**Table of bulk modulus and Young's modulus for crystals that contain hafnium**

For 12 crystals that contain hafnium, the bulk modulus and Young's modulus were calculated with PBEsol using ABINIT 10.8.3, and the results are collected below. Unlike the calculated columns, the mean atomic mass comes from the formula.

| crystal | structure | bulk modulus (GPa) | Young's modulus (GPa) | mean atomic mass (u) |
|---|---|---|---|---|
| Hf3TiNi4Sn4 | P-43m | 139.06 | 203.1 | 107.75 |
| Hf4O | Pm-3m | 150.06 | 214.9 | 145.99 |
| HfNiGe | half-Heusler | 155.84 | 227.0 | 103.27 |
| HfC | zinc blende | 165.81 | 59.3 | 95.25 |
| SrHfO3 | cubic perovskite | 174.19 | 261.3 | 62.82 |
| HfPbO3 | cubic perovskite | 182.17 | 236.3 | 86.74 |
| HfGeO4 | I-4m2 | 186.37 | 163.9 | 52.52 |
| HfO2 | P4_2/nmc | 209.50 | 212.5 | 70.16 |
| HfOs | CsCl type | 238.60 | 315.1 | 184.36 |
| HfC | rock salt | 252.48 | 459.3 | 95.25 |
| Hf2TiC3 | P-3m1 | 254.58 | 445.4 | 73.48 |
| Hf2TaC3 | P-3m1 | 283.91 | 514.0 | 95.66 |

A higher Young's modulus mostly goes with a higher bulk modulus, though not in every case. HfNiGe runs against this trend: its Young's modulus is higher than that of HfGeO4 (227.0 GPa against 163.9 GPa), yet its bulk modulus is lower (155.84 GPa against 186.37 GPa).

A further departure occurs for SrHfO3 and HfO2: although SrHfO3 has a higher Young's modulus (261.3 GPa versus 212.5 GPa), its bulk modulus (174.19 GPa) is lower than that of HfO2 (209.50 GPa). A mean bulk modulus of 239.19 GPa holds for the 4 crystals that contain carbon, compared with 179.47 GPa for the remaining ones. Hf4O and HfO2 have nearly the same Young's modulus, 214.9 GPa and 212.5 GPa, but their bulk modulus differs clearly, 150.06 GPa against 209.50 GPa. The bulk modulus is highest for Hf2TaC3, at 283.91 GPa, and lowest for Hf3TiNi4Sn4, at 139.06 GPa.